## Films with (010) faces: work function and density of states near the Fermi level

Below are the work function and density of states near the Fermi level of 14 films with (010) faces. The values come from PBE calculations done in VASP, not from measurement.

```
crystal           crystal structure                     film  work function (eV)  DOS within 0.2 eV of the Fermi level (states/eV per atom)
CdHg(010)                         –  11 Å, Cd at the surface                 3.9                                                      0.311
NiIrSi2(010)                      –  12 Å, Ir at the surface                 4.7                                                      0.353
PdPtSiGe(010)                Pmc2_1                   18.5 Å                 4.7                                                      0.402
Ni2Pd2Si3Sn(010)                  –  11 Å, Sn at the surface                 4.4                                                      0.407
PtIrSi2(010)                 P2_1/m                    8.9 Å                 4.8                                                      0.429
WSiGe(010)                     Fmm2                   20.9 Å                 4.4                                                      0.455
AuPdSn8(010)                      –  12 Å, Sn at the surface                 4.0                                                      0.469
PdSn(010)                      Pnma                    6.0 Å                 4.2                                                      0.540
NiPtGe2(010)                 Pmn2_1                    5.6 Å                 4.5                                                      0.593
Ca2AgSi(010)                   Amm2                    7.8 Å                 3.0                                                      0.594
W5Mo(010)                      Cmmm                   13.5 Å                 4.8                                                      0.643
RbRu2Ge2(010)                  Fddd                    8.0 Å                 3.5                                                      0.691
TaNb2W2Mo(010)                    –   9 Å, Ta at the surface                 4.7                                                      0.856
Nb5Mn3Fe2(010)                    –  11 Å, Fe at the surface                 4.2                                                      1.038
```

If we take only the 3 crystals that contain platinum, the mean work function is 4.7 eV, compared with 4.2 eV for the remaining ones. We see no clear connection between the work function and the density of states near the Fermi level among these crystals.